**Volume per atom, Young's modulus and transverse speed of sound of crystals that contain selenium**

Below, the volume per atom, Young's modulus and transverse speed of sound of 10 crystals that contain selenium are shown. These values were obtained from PET-MAD-S 1.6 calculations in UPET. No calculation gives the mean atomic mass. It is read from the formula. The calculations leave open whether all of these crystals can be made. Some are known only on paper.

| crystal | volume per atom (Å³) | Young's modulus (GPa) | mean atomic mass (u) | transverse speed of sound (km/s) |
|---|---|---|---|---|
| Mg3SeS2 (I-4m2) | 23.9 | 53 | 36.0 | 2.8 |
| TaVSe5 (P-1) | 22.1 | 99 | 89.5 | 2.5 |
| Li2HgSiTeSe3 (Cm) | 25.6 | 42 | 75.9 | 1.8 |
| CuSe (zinc blende) | 20.0 | 47 | 71.3 | 1.7 |
| Cs2TiAg2Se4 (P4_2/mcm) | 30.6 | 34 | 93.9 | 1.6 |
| Pd4Bi4TeSe3 (R3) | 23.7 | 73 | 135.5 | 1.7 |
| CuAg2AsSe4 (Aem2) | 24.3 | 29 | 83.8 | 1.3 |
| Cd6Te5Se (P-3m1) | 27.3 | 66 | 116.0 | 1.9 |
| Al4Cu4Se7S (Imm2) | 21.1 | 77 | 59.2 | 2.5 |
| Al4Cd2Se3S5 (Cm) | 20.7 | 86 | 52.1 | 2.8 |

If only the 3 crystals that contain sulfur are taken, the mean transverse speed of sound is 2.7 km/s. For the others, the mean is 1.8 km/s. Crystals with a higher transverse speed of sound mostly have a higher Young's modulus as well. This is a tendency, not a strict rule. Against this tendency, the Young's modulus of Mg3SeS2 (53 GPa) is lower than that of TaVSe5 (99 GPa), although Mg3SeS2 has a higher transverse speed of sound (2.8 km/s against 2.5 km/s).